The table lists Debye temperature, Poisson's ratio and shear modulus for 11 crystals of three elements, all calculated with PET-MAD-S 1.6 in UPET 0.3.1.

\begin{tabular}{lrrrr}
\hline
crystal & structure & elastic Debye temperature (K) & Poisson's ratio & shear modulus (GPa) \\
\hline
Cd2TeSe & P-4m2 & 164.31 & 0.3533 & 13.58 \\
Cu3AuSn4 & Pmma & 215.88 & 0.3491 & 27.49 \\
GaIn3As4 & P-43m & 252.54 & 0.2846 & 28.61 \\
BaSrGa8 & C2/m & 263.15 & 0.2510 & 29.60 \\
Si3Ge5Pb2 & C2 & 281.01 & 0.2577 & 35.32 \\
Mg6SbAs3 & Cm & 297.59 & 0.2919 & 23.21 \\
Mg10Al3In & Cm & 379.14 & 0.2727 & 24.48 \\
Al6As5P & Cm & 401.91 & 0.2534 & 41.09 \\
Si2P2O & Cmc2\_1 & 506.83 & 0.1083 & 40.74 \\
RuMoN2 & R-3m & 509.48 & 0.3400 & 101.29 \\
TiVSi4 & Amm2 & 658.55 & 0.2159 & 98.56 \\
\hline
\end{tabular}

On the whole, the crystals with a higher Debye temperature are also those with a higher shear modulus, with some exceptions. Against the trend, the shear modulus of Mg6SbAs3 (23.21 GPa) is lower than that of GaIn3As4 (28.61 GPa), even though the Debye temperature of Mg6SbAs3 is higher, 297.59 K against 252.54 K. For Si2P2O and RuMoN2, similar values of Debye temperature, 506.83 K and 509.48 K, come with distinct values of shear modulus, 40.74 GPa and 101.29 GPa.